We calculated the electron affinity, ionisation energy and minimum direct gap of 7 films that contain selenium with HSE06@PBE as implemented in GPAW 26.7.0, and the table that follows reports the values obtained. Before these calculations, the crystal structures had been relaxed with PBE.

| crystal | crystal structure | film | electron affinity (eV) | ionisation energy (eV) | minimum direct gap (eV) |
|---|---|---|---|---|---|
| SrAgSeF(100) | P4/nmm | 6.3 Å | 2.886 | 4.3 | 1.44 |
| ZnCdSeS(11-20) | R3m | 4.1 Å | 3.496 | 6.7 | 3.18 |
| Cd2SeS(11-20) | R3m | 4.3 Å | 3.693 | 6.5 | 2.81 |
| In2Se3(100) | Imm2 | 4.2 Å | 3.809 | 6.5 | 2.66 |
| BeCd2Se2S(010) | Imm2 | 12.3 Å | 3.816 | 6.0 | 2.19 |
| Cd3TeSeS(010) | Imm2 | 8.9 Å | 4.098 | 5.9 | 1.82 |
| Te5Se(100) | P2 | 5.8 Å | 4.644 | 5.7 | 1.28 |

The minimum direct gap of ZnCdSeS(11-20), 3.18 eV, is the largest in the set, whereas that of Te5Se(100), 1.28 eV, is the smallest. As a rule, though not without exceptions, the crystals with a higher ionisation energy are also those with a larger minimum direct gap. One pair that departs from this trend is Te5Se(100) and SrAgSeF(100). Although the ionisation energy of Te5Se(100) is higher (5.7 eV compared with 4.3 eV), its minimum direct gap of 1.28 eV is smaller than the 1.44 eV found for SrAgSeF(100). Averaged over the 4 crystals that contain sulfur, the minimum direct gap comes to 2.50 eV, compared with 1.79 eV for the others.